Basal-plane product of resistivity and mean free path and Fermi velocity across crystals that contain gallium

The basal-plane product of resistivity and mean free path and Fermi velocity in this table come from PBEsol calculations in GPAW and cover 6 crystals that contain gallium.

| crystal | basal-plane product of resistivity and mean free path (×10⁻¹⁶ Ω m²) | mean Fermi velocity (×10⁵ m/s) |
|---|---|---|
| AlGaNi2 (P4/mmm) | 7.15 | 6.965 |
| GaAg3 (P-3m1) | 8.15 | 10.445 |
| GaInAs2 (R-3m) | 8.40 | 7.952 |
| TiGa2Ag (I-4m2) | 12.43 | 4.256 |
| NbGa2 (P6/mmm) | 14.72 | 4.549 |
| LaAlGa (P-6m2) | 15.62 | 4.098 |

Of all entries, LaAlGa has the largest basal-plane product of resistivity and mean free path, at 15.62 ×10⁻¹⁶ Ω m², and AlGaNi2 has the smallest, at 7.15 ×10⁻¹⁶ Ω m². On the whole, basal-plane product of resistivity and mean free path falls as Fermi velocity rises in this table, with some exceptions. GaAg3 does not fit the trend. Compared with AlGaNi2, its Fermi velocity is higher (10.445 ×10⁵ m/s against 6.965 ×10⁵ m/s), while its basal-plane product of resistivity and mean free path is larger (8.15 ×10⁻¹⁶ Ω m² against 7.15 ×10⁻¹⁶ Ω m²).